### The transverse speed of sound, band gap and Poisson's ratio of crystals of four elements from calculation

For 14 crystals of four elements, the transverse speed of sound, band gap and Poisson's ratio given below were calculated with PBEsol in VASP 6.6.1. The column of mean atomic mass is fixed by the composition and does not depend on the calculations. Measured band gaps are usually larger than those obtained with PBEsol. These calculations say nothing about whether each crystal can be made. Some of them exist only on paper.

```
crystal	structure	transverse speed of sound (km/s)	mean atomic mass (u)	band gap (eV)	Poisson's ratio
Cs2CdPbI6	Fm-3m	1.2	134.68	1.0	0.328
TaNb2Ru2W	P4mm	2.5	125.46	0.0	0.356
NaScCdHg	P4mm	1.7	95.24	0.0	0.286
Pt2GeCO2	Pc	2.0	84.47	0.6	0.311
Al2GaInSe6	P1	2.0	71.23	1.3	0.244
Na3CaLaSe4	P-43m	1.5	62.65	2.5	0.402
Rb2K2Br2O	I4/mmm	1.6	60.71	0.9	0.284
Al4CoRh2Ru	P4mm	4.0	59.22	0.0	0.257
NaLaZr2O6	P4/mmm	3.8	44.03	3.1	0.300
Al2InP2N	P3m1	3.5	40.79	0.0	0.297
LaYAl2O6	P-3m1	3.6	37.78	3.4	0.330
Y2VAsO8	I-4m2	3.4	35.97	3.4	0.327
ScTaSi2O8	I-4m2	4.5	34.17	3.7	0.294
Sc2AlGaN4	I-4	3.7	30.33	2.7	0.349
```

Across the table, the Poisson's ratio varies without evident dependence on the band gap. Splitting the table into the 3 crystals that contain lanthanum and the rest gives a mean Poisson's ratio of 0.344 for the first group and 0.303 for the second. The lowest Poisson's ratio, 0.244, belongs to Al2GaInSe6, and the highest, 0.402, to Na3CaLaSe4.